In this exercise we look at 14 crystals of space group R3m that contain antimony. Their density, elastic constant C33 and elastic constant C44 were calculated with PET-MAD-S 1.6, using UPET, and are listed in the table.

```
crystal        density (g/cm³)  C33 (GPa)  C44 (GPa)
Al5Sb2P3                 3.278     137.71      32.59
Al2In3Sb4P               4.950      98.56      21.58
AlSbPN                   4.298     104.65      27.99
Al5Sb3As2                4.023     114.99      29.10
GaIn4Sb2P3               5.111     110.68      24.31
Al3B2Sb3As2              4.555     170.01      37.71
Ga3In2Sb5                5.548      91.95      21.83
AlIn4Sb3P2               5.057      97.30      21.62
In7Sb2As4P               5.492      99.36      21.34
In5Sb3As2                5.608      87.11      18.88
In5Sb3P2                 5.353      93.85      19.93
Al3Ga2Sb2As3             4.514     123.36      31.81
Al4In4Sb3AsP4            4.408     112.08      24.75
GaAlSb2                  4.833      97.71      23.97
```

On the whole, the elastic constant C44 is lower where the density is higher. Compare Al3B2Sb3As2 with AlSbPN. The density of Al3B2Sb3As2 is higher (4.555 g/cm³ against 4.298 g/cm³), while its elastic constant C44 is higher (37.71 GPa against 27.99 GPa). Likewise, GaIn4Sb2P3 does not fit the pattern when set beside Al2In3Sb4P. Its density is higher (5.111 g/cm³ against 4.950 g/cm³), yet the elastic constant C44 of GaIn4Sb2P3 is higher than that of Al2In3Sb4P, 24.31 GPa against 21.58 GPa. The density ranges from 3.278 g/cm³ for Al5Sb2P3 to 5.608 g/cm³ for In5Sb3As2.